This page collects calculated maximum atomic spin moment and gap between filled and empty levels for 6 point defects in crystals that contain tantalum. The calculations used r2SCAN as implemented in the unnamed plane-wave code. The geometries used here were relaxed with PBE in a separate step.

```
crystal    crystal structure                                               defect  max. spin moment of an atom (μB)  gap between filled and empty levels (eV)
TaNbO5                P2_1/m                            P-doped, cell of 28 atoms                               0.4                                     1.307
Ta2O5                   Cmmm                            N-doped, cell of 28 atoms                               0.6                                     1.233
YTaO4                   P2/c                           Cl-doped, cell of 24 atoms                               0.2                                     0.838
TaAlN2O                   Cc  N vacancy (next to 1 Al and 2 Ta), cell of 39 atoms                               0.1                                     0.614
LaYTa2O8                  C2                           Zr-doped, cell of 48 atoms                               0.3                                     0.217
Li2TaNbO6                 R3           Li vacancy (site 1 of 2), cell of 39 atoms                               0.1                                     0.000
```

The maximum atomic spin moment mostly follows the gap between filled and empty levels. A crystal whose gap between filled and empty levels is larger usually also has a larger maximum atomic spin moment. An exception appears with P-doped TaNbO5, whose gap between filled and empty levels of 1.307 eV exceeds that of N-doped Ta2O5 (1.233 eV). Its maximum atomic spin moment, 0.4 μB, is nevertheless smaller than that of N-doped Ta2O5, 0.6 μB.